# Calculated values of lattice parameter a and formation energy for a set of crystals of space group Pmmm that contain sulfur

For this table we calculated the lattice parameter a and formation energy of 12 crystals of space group Pmmm that contain sulfur, using PET-OMAD-S as implemented in UPET 0.3.1.

| crystal | a (Å) | formation energy (eV/atom) |
|---|---|---|
| Ge4TeSeS2 | 3.9225 | -0.16 |
| Cd4TeSeS2 | 3.9744 | -0.40 |
| Cd4Se3S | 3.9400 | -0.48 |
| LiInS2 | 3.6207 | -0.61 |
| HfTi2SiS8 | 3.4048 | -1.07 |
| Sn4Se3S | 4.1668 | -0.44 |
| Pt3SnS4 | 3.4446 | -0.37 |
| Sn6Te3SeS2 | 4.2858 | -0.31 |
| Na6CS | 4.8450 | 0.16 |
| Ge6Te3SeS2 | 4.0136 | -0.10 |
| LiAlS2 | 3.3308 | -0.89 |
| Sn4TeSeS2 | 4.2059 | -0.37 |

On the whole, lattice parameter a and formation energy rise together here: a larger lattice parameter a usually comes with a higher formation energy. The trend does not hold for Sn4Se3S and Ge4TeSeS2. Sn4Se3S has a larger lattice parameter a than Ge4TeSeS2 (4.1668 Å and 3.9225 Å). Its formation energy of -0.44 eV/atom is still lower than the -0.16 eV/atom of Ge4TeSeS2. Although HfTi2SiS8 and Pt3SnS4 match closely in lattice parameter a, at 3.4048 Å and 3.4446 Å, they differ clearly in formation energy, at -1.07 eV/atom and -0.37 eV/atom. Among the crystals in the table, Na6CS has the largest lattice parameter a at 4.8450 Å, and LiAlS2 has the smallest at 3.3308 Å.